We collect here the maximum zone-centre phonon frequency without LO shift, density and shear modulus of 8 crystals of four elements. MACE-MPA-0 calculations in MACE provide every value.

| crystal | structure | max. phonon at Γ, no LO shift (cm⁻¹) | density (g/cm³) | shear modulus (GPa) |
|---|---|---|---|---|
| LuInSi2O7 | C2 | 1076 | 5.49 | 65.25 |
| Al2In4PN5 | P3m1 | 684 | 5.41 | 46.62 |
| Sc2AlInN4 | P-4m2 | 658 | 4.33 | 46.55 |
| Ba2SnPbO6 | C2/m | 638 | 7.45 | 45.47 |
| VCo4W3P4 | Pm | 410 | 11.25 | 109.69 |
| TiPbSeO2 | P4/mmm | 340 | 7.28 | 50.27 |
| TiTa2Co8Mo | P3m1 | 324 | 10.79 | 72.74 |
| LiCuHgI4 | P222 | 257 | 4.96 | 5.46 |

The density varies from crystal to crystal without any evident link to the maximum zone-centre phonon frequency without LO shift.